### Table of elastic constant C13, longitudinal speed of sound and Debye temperature for crystals that contain tellurium

The following table contains the calculated elastic constant C13, longitudinal speed of sound and Debye temperature for 13 crystals that contain tellurium. All values were obtained with WC in SIESTA 5.4.2.

<table>
<tr><th>crystal</th><th>structure</th><th>C13 (GPa)</th><th>longitudinal speed of sound (km/s)</th><th>elastic Debye temperature (K)</th></tr>
<tr><td>SrTe2</td><td>I4/mcm</td><td>22</td><td>3.405</td><td>193.7</td></tr>
<tr><td>In2HgTe4</td><td>I-42m</td><td>25</td><td>2.867</td><td>157.5</td></tr>
<tr><td>MgHgTe2</td><td>P3m1</td><td>27</td><td>3.043</td><td>143.2</td></tr>
<tr><td>MgTe</td><td>NiAs type</td><td>28</td><td>4.134</td><td>249.8</td></tr>
<tr><td>LuTeF</td><td>R-3m</td><td>31</td><td>3.503</td><td>202.8</td></tr>
<tr><td>Zn2TeSe</td><td>R3m</td><td>38</td><td>4.022</td><td>231.4</td></tr>
<tr><td>CdPb2Te3</td><td>P-3m1</td><td>38</td><td>3.054</td><td>166.4</td></tr>
<tr><td>AgInTe2</td><td>I-42d</td><td>39</td><td>3.235</td><td>155.6</td></tr>
<tr><td>Pb3Te2S</td><td>P-3m1</td><td>40</td><td>3.308</td><td>197.7</td></tr>
<tr><td>GaAgTe2</td><td>I-42d</td><td>44</td><td>3.497</td><td>174.3</td></tr>
<tr><td>Cu2HgSiTe4</td><td>I-42m</td><td>45</td><td>3.538</td><td>194.3</td></tr>
<tr><td>AlAgTe2</td><td>I-42d</td><td>46</td><td>3.699</td><td>183.2</td></tr>
<tr><td>Hg3TeS2</td><td>I-4m2</td><td>53</td><td>3.162</td><td>149.1</td></tr>
</table>

Among these crystals, the longitudinal speed of sound reached its maximum of 4.134 km/s for MgTe and its minimum of 2.867 km/s for In2HgTe4. A tendency was seen for the Debye temperature to be higher in crystals with a higher longitudinal speed of sound. An exception was AlAgTe2, whose longitudinal speed of sound of 3.699 km/s exceeded the 3.308 km/s of Pb3Te2S, while its Debye temperature of 183.2 K was lower than the 197.7 K of Pb3Te2S. A mean longitudinal speed of sound of 3.152 km/s was found for the 4 crystals that contain mercury, against 3.540 km/s for the others.